# Table of Debye temperature and minimum optical phonon frequency across crystals of space group P4/mmm

The following table gives calculated Debye temperature and minimum optical phonon frequency for 6 crystals of space group P4/mmm. The calculations used optB88-vdW and were carried out in SIESTA. Do not count the mean atomic mass among the computed results. It is fixed by the formula.

```
crystal   elastic Debye temperature (K)  mean atomic mass (u)  min. optical phonon at Γ (cm⁻¹)
HfGeN2                              431                    70                            -81.9
Li2PbAsN                            270                    62                            -52.4
Rb2Sn2O5                            314                    54                             82.5
SrZnO2                              447                    46                           -166.6
La2PN                               357                    81                           -199.4
NaBi                                162                   116                            106.3
```

- The highest Debye temperature in the table belongs to SrZnO2, and the lowest Debye temperature belongs to NaBi.
- Sorting by Debye temperature and by minimum optical phonon frequency gives broadly opposite orders, since crystals with a higher Debye temperature tend to have a lower minimum optical phonon frequency.
- A counterexample: HfGeN2 (Debye temperature 431 K, minimum optical phonon frequency -81.9 cm⁻¹) and La2PN (Debye temperature 357 K, minimum optical phonon frequency -199.4 cm⁻¹). The Debye temperature of HfGeN2 is higher, yet its minimum optical phonon frequency is higher.

Negative entries in the frequency table are the usual shorthand for imaginary phonon frequencies. Any structure that shows one is not stable in this form.